We calculated transverse speed of sound and longitudinal speed of sound for 8 crystals of space group P6_3/mmc that contain beryllium with PBEsol, running VASP 6.6.1. The values follow.

```
crystal  transverse speed of sound (km/s)  longitudinal speed of sound (km/s)
NaBeBi                              2.014                               3.349
Mg3Be                               3.705                               6.663
KBeSb                               2.665                               4.365
Hf3Be                               1.867                               3.675
ZrBeSi                              4.960                               7.888
HfBeSi                              3.815                               6.113
TiBeSi                              5.367                               8.717
TaBeSi                              3.609                               6.112
```

TiBeSi has the highest longitudinal speed of sound in the table, 8.717 km/s. The lowest belongs to NaBeBi, with 3.349 km/s. A higher longitudinal speed of sound tends to go with a higher transverse speed of sound, though not without exceptions. Mg3Be and HfBeSi go against this tendency. The longitudinal speed of sound of Mg3Be is 6.663 km/s and that of HfBeSi is 6.113 km/s, but the transverse speed of sound of Mg3Be, 3.705 km/s, is lower than that of HfBeSi, 3.815 km/s. For the 4 crystals that contain silicon, the longitudinal speed of sound averages 7.208 km/s. The remaining crystals average 4.513 km/s. In the series TiBeSi 8.717 km/s, ZrBeSi 7.888 km/s, HfBeSi 6.113 km/s, one element moves down its group and the longitudinal speed of sound falls each time.